Mean nearest-neighbour distance, formation energy and density of crystals that contain indium

This table contains calculated values of mean nearest-neighbour distance, formation energy and density for 8 crystals that contain indium. The calculations used optB88-vdW and were carried out in CP2K.

```
crystal	structure	mean nearest-neighbour distance (Å)	formation energy (eV/atom)	density (g/cm³)
GaInS2	P-6m2	2.47	-0.7298	4.17
Sc2GaIn3N6	Cm	2.22	-0.6434	6.68
InCuBrCl	Amm2	2.49	-0.6259	5.19
AlInAsCl	R3m	2.62	-0.5745	3.54
InCd2AgSe4	I-42m	2.67	-0.4984	5.33
GaInTeS	Fmmm	2.83	-0.4120	5.05
AlGaIn2As4	Pm	2.54	-0.3303	4.85
LiIn	R-3m	3.05	-0.1877	4.57
```

The largest value of formation energy is found for LiIn, the smallest for GaInS2. The two values are -0.1877 eV/atom and -0.7298 eV/atom. In general, where the formation energy is higher, the mean nearest-neighbour distance is larger too. The tendency does not hold for AlGaIn2As4 compared with InCd2AgSe4. Although the formation energy of AlGaIn2As4 is higher (-0.3303 eV/atom against -0.4984 eV/atom), its mean nearest-neighbour distance, 2.54 Å, is smaller than the 2.67 Å of InCd2AgSe4.